Table of longitudinal speed of sound, elastic constant C12 and elastic constant C13 for crystals that contain oxygen

The table lists longitudinal speed of sound, elastic constant C12 and elastic constant C13 for 10 crystals that contain oxygen. All values were calculated with PBEsol in GPAW.

| crystal | longitudinal speed of sound (km/s) | C12 (GPa) | C13 (GPa) |
|---|---|---|---|
| HfZnO3 (R-3) | 5.204 | 170.7 | 103 |
| LaYO3 (P3m1) | 5.453 | 144.8 | 90 |
| HfO2 (I4_1/amd) | 5.566 | 106.0 | 147 |
| CaAl2SnO6 (R-3) | 7.155 | 92.6 | 43 |
| Sr2TiPbO6 (P4/mmm) | 6.332 | 84.2 | 81 |
| Sr2ZrHfO6 (P4/mmm) | 6.861 | 74.7 | 75 |
| Ca3SeO2 (P-3m1) | 6.414 | 54.1 | 49 |
| RbKSn2O3 (R-3m) | 3.618 | 22.8 | 5 |
| Cs3AgO (P6_3/mmc) | 1.711 | 4.7 | 2 |
| GeO2 (P4_12_12) | 3.538 | 1.8 | 10 |

Elastic constant C13 and elastic constant C12 tend to rise together. Where the elastic constant C13 is higher, the elastic constant C12 is mostly higher. Compare Sr2ZrHfO6 with CaAl2SnO6. Sr2ZrHfO6 has the higher elastic constant C13 (75 GPa against 43 GPa), but its elastic constant C12 is lower (74.7 GPa against 92.6 GPa). The highest elastic constant C13 is that of HfO2, at 147 GPa. The lowest elastic constant C13 is that of Cs3AgO, at 2 GPa. The 3 crystals that contain hafnium have a mean elastic constant C13 of 108 GPa. The others have a mean elastic constant C13 of 40 GPa.